Crystals that contain caesium: minimum optical phonon frequency, refractive index and transverse speed of sound

So far, 11 crystals that contain caesium have been calculated with PBE in Quantum ESPRESSO, and their minimum optical phonon frequency, refractive index and transverse speed of sound are listed in the table.

| crystal | min. optical phonon at Γ (cm⁻¹) | long-wavelength refractive index | transverse speed of sound (km/s) |
|---|---|---|---|
| Cs2PbF6 (Fm-3m) | -34.67 | 1.46 | 1.0 |
| CsTlI2 (P-3m1) | 24.46 | 1.92 | 1.0 |
| CsTlBr2 (P-3m1) | 14.33 | 1.81 | 1.1 |
| CsRbHfCl6 (F-43m) | 17.62 | 1.65 | 1.2 |
| Cs2GeF6 (Fm-3m) | 50.88 | 1.42 | 1.2 |
| CsRbSnCl6 (F-43m) | 25.92 | 1.66 | 1.2 |
| Cs2SiF6 (Fm-3m) | 56.77 | 1.40 | 1.3 |
| CsRbClF (P4mm) | 28.56 | 1.48 | 1.3 |
| CsRbH2 (P4/mmm) | 44.48 | 1.71 | 1.6 |
| CsCdF3 (cubic perovskite) | 74.14 | 1.62 | 2.1 |
| CsSrF3 (cubic perovskite) | 31.43 | 1.48 | 2.2 |

As a rule, a higher minimum optical phonon frequency goes along with a higher transverse speed of sound in this table. Against this trend, Cs2SiF6 has a higher minimum optical phonon frequency than CsSrF3 (56.77 cm⁻¹ and 31.43 cm⁻¹), but its transverse speed of sound of 1.3 km/s is lower than the 2.2 km/s of CsSrF3. Negative values in the phonon frequency table are imaginary frequencies written with a minus sign. A structure with such a frequency is not stable in this form.